# Computed basal-plane Drude plasma energy, density of states near the Fermi level, lattice parameter a and product of resistivity and mean free path across crystals of space group R-3m

In the following table, 6 crystals of space group R-3m are compared by their basal-plane Drude plasma energy, density of states near the Fermi level, lattice parameter a and product of resistivity and mean free path, each value calculated with rev-vdW-DF2 in VASP.

| crystal | basal-plane Drude plasma energy (eV) | DOS within 0.2 eV of the Fermi level (states/eV per atom) | a (Å) | resistivity × mean free path (×10⁻¹⁶ Ω m²) |
|---|---|---|---|---|
| TaS2 | 5.56 | 0.5 | 3.3492 | 13.836 |
| NbS2 | 5.11 | 0.6 | 3.3458 | 13.567 |
| VS2 | 4.25 | 0.7 | 3.1570 | 12.999 |
| NaAl2As2 | 3.59 | 0.2 | 3.9334 | 35.252 |
| NaSn2As2 | 3.09 | 0.3 | 4.0497 | 32.126 |
| NaMg2As2 | 1.70 | 0.3 | 4.4698 | 27.514 |

A tendency can be seen for the lattice parameter a to be smaller in crystals whose basal-plane Drude plasma energy is higher. For TaS2 and VS2 the tendency does not hold. With 5.56 eV, the basal-plane Drude plasma energy of TaS2 is higher than the 4.25 eV of VS2, yet its lattice parameter a, 3.3492 Å, is larger than 3.1570 Å. Among these crystals, the highest basal-plane Drude plasma energy belongs to TaS2 (5.56 eV) and the lowest basal-plane Drude plasma energy to NaMg2As2 (1.70 eV).